**Point defects in crystals that contain aluminium: calculated outward shift of the neighbours and density of states near the Fermi level**

Here we compare 14 point defects in crystals that contain aluminium in terms of their outward shift of the neighbours and density of states near the Fermi level. The values were computed with PBE, using VASP.

| crystal | crystal structure | defect | mean outward shift of neighbours (Å) | DOS within 0.4 eV of the Fermi level (states/eV per atom) |
|---|---|---|---|---|
| AlRu | CsCl type | Al vacancy, cell of 31 atoms | −0.067 | 0.873 |
| AlCo | P2_13 | Al-on-Co antisite, cell of 32 atoms | 0.038 | 0.814 |
| AlNiCu | P3m1 | Ni vacancy, cell of 26 atoms | −0.004 | 0.569 |
| Al3Co | P4/mmm | Al vacancy (13-fold site), cell of 31 atoms | −0.028 | 0.508 |
| Sr5Al9 | R-3m | Al vacancy (11-fold site), cell of 27 atoms | 0.013 | 0.486 |
| LiYAlSi2 | Imm2 | Li vacancy, cell of 34 atoms | −0.006 | 0.485 |
| Al3In | I4/mmm | In-on-Al antisite (site 1 of 2), cell of 36 atoms | 0.103 | 0.455 |
| TiAlC2 | R-3m | Al-on-Ti antisite, cell of 28 atoms | 0.005 | 0.441 |
| Al6Cu | C2/m | Al vacancy (next to 10 Al and 2 Cu), cell of 27 atoms | −0.055 | 0.389 |
| AlIn2P3 | P-3m1 | P vacancy (next to 6 In), cell of 23 atoms | 0.099 | 0.309 |
| Hf4AlN3 | P6_3/mmc | Hf vacancy (6-fold site), cell of 47 atoms | 0.089 | 0.269 |
| AlInTe2 | R-3m | Al-on-Te antisite, cell of 28 atoms | 0.078 | 0.248 |
| AlGaAsN | P3m1 | N vacancy (1-fold site), cell of 31 atoms | −0.205 | 0.148 |
| AlGa3AsN3 | P3m1 | Ga-on-As antisite, cell of 32 atoms | −0.021 | 0.112 |

The outward shift of the neighbours is largest for the In-on-Al antisite in Al3In (0.103 Å) and smallest for the N vacancy in AlGaAsN (−0.205 Å). In this table, the outward shift of the neighbours and the density of states near the Fermi level show no clear relation to each other. The 3 crystals that contain indium have a mean outward shift of the neighbours of 0.093 Å, the others one of −0.022 Å.